### Table of ionisation energy and minimum direct gap for films that contain magnesium

For 7 films that contain magnesium I calculated the ionisation energy and minimum direct gap with MS2 in VASP. The results are in the table that follows. All structures used here had already been relaxed with PBEsol.

\begin{tabular}{lrrrr}
\hline
crystal & crystal structure & film & ionisation energy (eV) & minimum direct gap (eV) \\
\hline
MgZn2SnO4(010) & – & 11 Å, Sn at the surface & 5.6 & 2.4 \\
MgZnO2(010) & – & 11 Å, Mg at the surface & 5.2 & 1.8 \\
MgS(001) & rock salt & 5.2 Å & 6.0 & 4.1 \\
Mg2PbSe3(001) & – & 9 Å, Mg at the surface & 5.1 & 0.9 \\
MgTa2O6(001) & P4\_2/mnm & 18.4 Å & 7.6 & 2.9 \\
MgAlGaO4(11-20) & R3m & 6.3 Å & 6.3 & 2.9 \\
MgGeN2(11-20) & P3m1 & 9.6 Å & 4.9 & 1.0 \\
\hline
\end{tabular}

I see a tendency for the ionisation energy to follow the minimum direct gap: where the minimum direct gap is larger, the ionisation energy is mostly higher too. An example against the trend: MgS(001) has a larger minimum direct gap than MgTa2O6(001), 4.1 eV compared with 2.9 eV, and still a lower ionisation energy, 6.0 eV compared with 7.6 eV. MgS(001) has the largest minimum direct gap in the table, at 4.1 eV, and Mg2PbSe3(001) the smallest minimum direct gap, at 0.9 eV.